The table lists the electron affinity, mean nearest-neighbour distance and minimum direct gap of 10 films that contain oxygen, as calculated with LDA in SIESTA.

```
crystal        crystal structure                    film  electron affinity (eV)  mean nearest-neighbour distance (Å)  minimum direct gap (eV)
TaVO5(010)                P2_1/m                   5.6 Å                    5.09                                1.765                     2.13
K2SCl2O5(010)                  –  11 Å, S at the surface                    3.00                                1.788                     3.35
TiO2(001)                   C2/m                   6.3 Å                    4.48                                1.842                     2.80
ZrTiO4(001)               I4_1/a                   7.8 Å                    4.36                                1.873                     3.21
ZnO(10-10)              wurtzite                   8.4 Å                    4.93                                1.891                     1.24
GeSnO4(100)                 Cmmm                   9.8 Å                    7.48                                1.914                     0.42
NbInO4(001)                 P2/c                  10.3 Å                    4.39                                1.929                     2.50
HfO2(010)                 P2_1/c                   5.2 Å                    1.67                                1.954                     2.29
ZrHf3O8(010)                Cmmm                   6.9 Å                    4.03                                1.971                     3.67
MgZnO2(110)               P4/mmm                   8.5 Å                    3.02                                2.086                     2.98
```

With 3.67 eV, the minimum direct gap of ZrHf3O8(010) is the largest in the table. That of GeSnO4(100), 0.42 eV, is the smallest. In most cases, the electron affinity is smaller where the minimum direct gap is larger. An exception is formed by ZrTiO4(001) and HfO2(010): ZrTiO4(001) has the larger minimum direct gap (3.21 eV against 2.29 eV), yet its electron affinity is larger (4.36 eV against 1.67 eV).